# Degree of spin polarisation near the Fermi level, density of states near the Fermi level and net spin moment per atom of crystals that contain vanadium

Here we turn to 13 crystals that contain vanadium. Their degree of spin polarisation near the Fermi level, density of states near the Fermi level and net spin moment per atom, as calculated with LDA in FLEUR, are listed in the table that follows. The crystal structures used here had been relaxed beforehand with PBEsol.

```
crystal,degree of spin polarisation (%),DOS within 0.2 eV of the Fermi level (states/eV per atom),net moment per atom (μB)
VCl2 (fluorite),100,0.72,1.00
LuVCd (I4mm),9,1.46,0.94
Li2VSe2 (P-4m2),79,0.54,0.58
VGaPt2 (Heusler),41,1.24,0.37
VGe3 (Pm-3n),34,0.68,0.35
Li4VH4 (I4/m),87,0.11,0.33
VPtSi (half-Heusler),79,0.88,0.31
VAlN2 (P-4m2),38,0.77,0.30
VCo3 (I4/mmm),4,1.32,0.28
VNiSi (half-Heusler),65,1.42,0.24
VPtTe4 (P2/m),42,0.65,0.24
TiVO4 (Cmmm),82,0.50,0.16
Mg4VN4 (P-43m),92,0.36,0.11
```

The density of states near the Fermi level ranges from 0.11 states/eV per atom for Li4VH4 up to 1.46 states/eV per atom for LuVCd. On the whole, crystals with a higher degree of spin polarisation near the Fermi level tend to have a lower density of states near the Fermi level, although the trend is not without exceptions. VNiSi is one case that doesn't fit. Its degree of spin polarisation near the Fermi level of 65 % is higher than the 34 % of VGe3. Its density of states near the Fermi level of 1.42 states/eV per atom is higher than the 0.68 states/eV per atom of VGe3.